Crystals of space group I-42d that contain sulfur and their calculated formation energy, band gap and lattice parameter a

Calculations with SIESTA at the LDA level supply the formation energy, band gap and lattice parameter a of the 9 crystals of space group I-42d that contain sulfur assembled in the table.

| crystal | formation energy (eV/atom) | band gap (eV) | a (Å) |
|---|---|---|---|
| Al2CS | -0.6692 | 1.529 | 4.9926 |
| SiS2 | -0.8741 | 2.295 | 5.2089 |
| AlCuS2 | -0.9458 | 1.955 | 5.2309 |
| LiAlS2 | -1.4362 | 3.200 | 5.4945 |
| AlAuS2 | -0.6887 | 1.049 | 5.5269 |
| AlAgS2 | -0.8686 | 2.026 | 5.5987 |
| InAgS2 | -0.5488 | 0.342 | 5.7514 |
| Mg2TeS | -1.1970 | 2.523 | 6.0168 |
| NaAlS2 | -1.3716 | 3.579 | 6.3014 |

The formation energy spans the range from -1.4362 eV/atom for LiAlS2 to -0.5488 eV/atom for InAgS2. Taken together, the entries show the band gap falling as the formation energy grows in most cases, so that a higher formation energy mostly goes with a smaller band gap. One pair that goes against it is Al2CS and AlAuS2. Although Al2CS has the higher formation energy, -0.6692 eV/atom compared with -0.6887 eV/atom, its band gap of 1.529 eV is larger than the 1.049 eV of AlAuS2.